# Distance to the site's neighbours and change in volume per atom in point defects in crystals that contain zirconium, calculated values

Below are 8 point defects in crystals that contain zirconium. The columns give their distance to the site's neighbours and change in volume per atom. These values come from PBE+D3(BJ) calculations in VASP.

| crystal | crystal structure | defect | mean distance to neighbours (Å) | change in volume (%) |
|---|---|---|---|---|
| Zr2HfSe6 | P-3m1 | 25% Nb | 2.6427 | -2.5 |
| ZrMoTeS3 | P3m1 | 16.7% I | 2.8153 | 5.5 |
| ZrSnS4 | P3m1 | 12.5% As | 2.8225 | 0.1 |
| ZrSe2 | CdI2 type | 11.1% In, +1% biaxial strain in the (0001) plane | 2.7711 | -0.7 |
| ZrHfSe4 | P-3m1 | La-doped, cell of 24 atoms | 2.8864 | 3.1 |
| ZrTe2 | CdI2 type | 12.5% I, +1% biaxial strain in the (0001) plane | 2.9617 | 1.3 |
| ZrHf2Te2Se4 | C2/m | 12.5% Sb | 2.8836 | -0.6 |
| ZrHf2Te3Se3 | Cm | 16.7% As | 2.6495 | -3.4 |

Of all crystals here, ZrTe2 with 12.5% I has the largest distance to the site's neighbours. Its value is 2.9617 Å. The smallest distance to the site's neighbours is that of Zr2HfSe6 with 25% Nb, at 2.6427 Å. The change in volume per atom mostly grows with the distance to the site's neighbours. A few crystals may break this pattern. ZrTe2 with 12.5% I and ZrMoTeS3 with 16.7% I go against this tendency. ZrTe2 with 12.5% I has the larger distance to the site's neighbours, 2.9617 Å against 2.8153 Å. Yet its change in volume per atom is smaller, 1.3 % against 5.5 %.